### Maximum zone-centre phonon frequency without LO shift, minimum optical phonon frequency, Fermi velocity and density computed for crystals of space group P6_3/mmc

The maximum zone-centre phonon frequency without LO shift, minimum optical phonon frequency, Fermi velocity and density given below for 7 crystals of space group P6_3/mmc come from calculations with rev-vdW-DF2 in CP2K 2026.2.

```
crystal  max. phonon at Γ, no LO shift (cm⁻¹)  min. optical phonon at Γ (cm⁻¹)  mean Fermi velocity (×10⁵ m/s)  density (g/cm³)
AlC                                       655                              140                             5.1             2.80
TiSn                                      257                               47                             2.5             5.06
NbC                                       660                              233                             5.8             6.57
TaSn                                      223                              -43                             2.9             8.93
Ag                                        171                               51                            13.8            10.22
TaC                                       702                              172                             6.3            12.32
Au                                        147                               33                            12.8            18.62
```

On the whole, crystals with a higher Fermi velocity also tend to have a higher density, although the trend is not without exceptions. AlC and TiSn go against this tendency: with a Fermi velocity of 5.1 ×10⁵ m/s, AlC exceeds TiSn (2.5 ×10⁵ m/s) in this respect, yet its density, 2.80 g/cm³, is lower than that of TiSn, 5.06 g/cm³. The highest Fermi velocity in the table belongs to Ag, at 13.8 ×10⁵ m/s, while TiSn has the lowest, at 2.5 ×10⁵ m/s. The table lists phonon frequencies, where a negative value marks an imaginary mode. Such a mode shows that the structure as given is not stable.